# Computed estimated Vickers hardness and minimum optical phonon frequency of crystals of space group Cm

The table lists estimated Vickers hardness and minimum optical phonon frequency for 12 crystals of space group Cm. All values were calculated with PET-OMAD-S+D3(BJ) in UPET 0.3.1.

```json
[
  {"crystal": "Al2GaIn3Sb6", "estimated Vickers hardness (GPa)": 3.56, "min. optical phonon at Γ (cm⁻¹)": 34.81},
  {"crystal": "AlGaInSb3", "estimated Vickers hardness (GPa)": 3.60, "min. optical phonon at Γ (cm⁻¹)": 42.31},
  {"crystal": "AlGaInAs3", "estimated Vickers hardness (GPa)": 4.64, "min. optical phonon at Γ (cm⁻¹)": 52.61},
  {"crystal": "Al4SbAsP2", "estimated Vickers hardness (GPa)": 5.05, "min. optical phonon at Γ (cm⁻¹)": 57.27},
  {"crystal": "Ga5SbAs4", "estimated Vickers hardness (GPa)": 5.46, "min. optical phonon at Γ (cm⁻¹)": 54.22},
  {"crystal": "Ga4In2AsP5", "estimated Vickers hardness (GPa)": 5.51, "min. optical phonon at Γ (cm⁻¹)": 33.16},
  {"crystal": "AlGaInP3", "estimated Vickers hardness (GPa)": 5.57, "min. optical phonon at Γ (cm⁻¹)": 71.26},
  {"crystal": "Al5InP6", "estimated Vickers hardness (GPa)": 5.91, "min. optical phonon at Γ (cm⁻¹)": 72.23},
  {"crystal": "Ga6SbAsP4", "estimated Vickers hardness (GPa)": 6.41, "min. optical phonon at Γ (cm⁻¹)": 60.45},
  {"crystal": "Al4GaP5", "estimated Vickers hardness (GPa)": 6.46, "min. optical phonon at Γ (cm⁻¹)": 90.89},
  {"crystal": "Al5GaP4N2", "estimated Vickers hardness (GPa)": 7.84, "min. optical phonon at Γ (cm⁻¹)": 84.00},
  {"crystal": "AlGa5N6", "estimated Vickers hardness (GPa)": 15.57, "min. optical phonon at Γ (cm⁻¹)": 132.65}
]
```

The table shows a tendency. As the estimated Vickers hardness grows, the minimum optical phonon frequency mostly grows as well. The tendency fails for Ga4In2AsP5 and AlGaInAs3. The estimated Vickers hardness is 5.51 GPa for Ga4In2AsP5 and 4.64 GPa for AlGaInAs3. The minimum optical phonon frequency is 33.16 cm⁻¹ for Ga4In2AsP5 and 52.61 cm⁻¹ for AlGaInAs3, so that of Ga4In2AsP5 is lower. In the series AlGaInP3 71.26 cm⁻¹, AlGaInAs3 52.61 cm⁻¹, AlGaInSb3 42.31 cm⁻¹, one element moves down a group. The minimum optical phonon frequency drops with every step. Some crystals in this set exist only on paper. Calculations of this kind cannot tell which ones can be made.